# Band gap, ionisation energy and electron affinity for a set of films with (11-20) faces

This table holds 15 films with (11-20) faces. The band gap, ionisation energy and electron affinity shown for each were calculated with PBE in GPAW 26.7.0. For the structures themselves I relied on a prior relaxation with LDA.

| crystal | crystal structure | film | band gap (eV) | ionisation energy (eV) | electron affinity (eV) |
|---|---|---|---|---|---|
| Li2NbBiO6(11-20) | R-3 | 10.3 Å | 1.153 | 7.11 | 6.0 |
| AlGaO3(11-20) | R3c | 4.9 Å | 2.129 | 6.79 | 4.7 |
| CdHgSeS(11-20) | P3m1 | 8.4 Å | 1.342 | 5.67 | 4.3 |
| MgCdTe2(11-20) | P3m1 | 9.1 Å | 2.188 | 5.61 | 3.4 |
| Mg2ZnCdO4(11-20) | P3m1 | 8.2 Å | 1.647 | 5.57 | 3.9 |
| GaInTe2(11-20) | R-3m | 4.2 Å | 0.427 | 5.11 | 4.7 |
| AlInAsP(11-20) | R3m | 10.1 Å | 0.878 | 5.07 | 4.2 |
| In3AsP2(11-20) | P3m1 | 8.3 Å | 1.295 | 5.02 | 3.7 |
| HgZnTe2(11-20) | R3m | 6.6 Å | 1.232 | 4.96 | 3.7 |
| AlGaSbAs(11-20) | R3m | 8.3 Å | 0.805 | 4.89 | 4.1 |
| GaBSbAs(11-20) | R3m | 7.6 Å | 0.617 | 4.73 | 4.1 |
| LiBSe2(11-20) | P3m1 | 7.0 Å | 1.321 | 4.72 | 3.4 |
| SnPbTe2(11-20) | R-3m | 8.9 Å | 0.577 | 4.46 | 3.9 |
| InCuO2(11-20) | P6_3/mmc | 4.9 Å | 0.274 | 4.36 | 4.1 |
| Ga2BiAs(11-20) | R3m | 10.5 Å | 0.333 | 4.33 | 4.0 |

I see a tendency for band gap and ionisation energy to go up together, with some exceptions. Compare LiBSe2(11-20) with GaInTe2(11-20): with band gap values of 1.321 eV and 0.427 eV, the band gap of LiBSe2(11-20) is larger. Its ionisation energy, however, is lower, at 4.72 eV against 5.11 eV. Another pair that breaks the pattern is Mg2ZnCdO4(11-20) and Li2NbBiO6(11-20). Of the two, Mg2ZnCdO4(11-20) has the larger band gap (1.647 eV against 1.153 eV), but its ionisation energy of 5.57 eV is lower than the 7.11 eV found for Li2NbBiO6(11-20).